## Calculated formation energy and mean nearest-neighbour distance of crystals of space group Cmmm

For 13 crystals of space group Cmmm we tabulate the formation energy and mean nearest-neighbour distance. These are computed results, obtained with PBEsol using SIESTA.

```
crystal,formation energy (eV/atom),mean nearest-neighbour distance (Å)
YNbO4,-3.24,2.0204
Cu3Rh,0.06,2.5567
BaSrZr2O6,-3.51,2.2186
Na2YS2F,-2.07,2.4884
W2Se3O3,-0.98,2.1157
TiSO,-2.20,2.0975
NbAsO4,-2.03,2.0061
AgMo,0.48,2.6375
Mn3Zn2Cd,0.15,2.6293
TiVSi2,-0.50,2.5042
Fe4Co5Pd,0.06,2.4078
SrLaCuO4,-2.51,2.0998
TaNb2C3,-0.70,2.2178
```

As a general trend, a crystal with a larger mean nearest-neighbour distance tends to have a higher formation energy too. Compare BaSrZr2O6 with NbAsO4. The mean nearest-neighbour distance is 2.2186 Å for BaSrZr2O6 and 2.0061 Å for NbAsO4, so BaSrZr2O6 has the larger mean nearest-neighbour distance, but its formation energy is lower: -3.51 eV/atom against -2.03 eV/atom. With mean nearest-neighbour distances of 2.2186 Å and 2.2178 Å, BaSrZr2O6 and TaNb2C3 are close in this respect, yet the formation energy is -3.51 eV/atom for the one and -0.70 eV/atom for the other.